## Results for crystals that contain mercury: volume per atom, minimum direct gap, formation energy and density

We have now completed PBE calculations in VASP 6.6.1 for 9 crystals that contain mercury, and the table below gives the resulting volume per atom, minimum direct gap, formation energy and density for each of them.

| crystal | structure | volume per atom (Å³) | minimum direct gap (eV) | formation energy (eV/atom) | density (g/cm³) |
|---|---|---|---|---|---|
| HgSO4 | Pmn2_1 | 13.693 | 1.60 | -1.010 | 6.0 |
| Sc2HgS4 | P-42m | 27.082 | 1.58 | -1.184 | 3.7 |
| Al2HgS4 | P-42m | 23.229 | 1.56 | -0.802 | 3.9 |
| HgAs2O6 | P-31m | 12.087 | 1.17 | -1.004 | 6.8 |
| SrHgPCl | Pmm2 | 29.454 | 0.81 | -0.968 | 5.0 |
| ZnIn4HgO8 | F-43m | 14.112 | 0.59 | -1.344 | 7.2 |
| BeCd2HgTe4 | Pm | 32.497 | 0.56 | -0.322 | 6.0 |
| Zn7HgTe7Se | Pm | 29.620 | 0.44 | -0.427 | 5.7 |
| Mg2Hg3Te4S | Cm | 33.336 | 0.23 | -0.469 | 5.9 |

As the minimum direct gap becomes larger, the volume per atom generally becomes smaller, though a few crystals may depart from this pattern. Against this trend, Sc2HgS4 combines a larger minimum direct gap than HgAs2O6 (1.58 eV versus 1.17 eV) with a volume per atom that is larger (27.082 Å³ versus 12.087 Å³). Among these crystals, Mg2Hg3Te4S has the largest volume per atom, at 33.336 Å³, while HgAs2O6 has the smallest, at 12.087 Å³.

Volumes calculated with PBE tend to be a little larger than measured ones, which makes the resulting densities slightly too low. These results leave open whether every one of the crystals can be produced, since some of them exist only as calculated structures.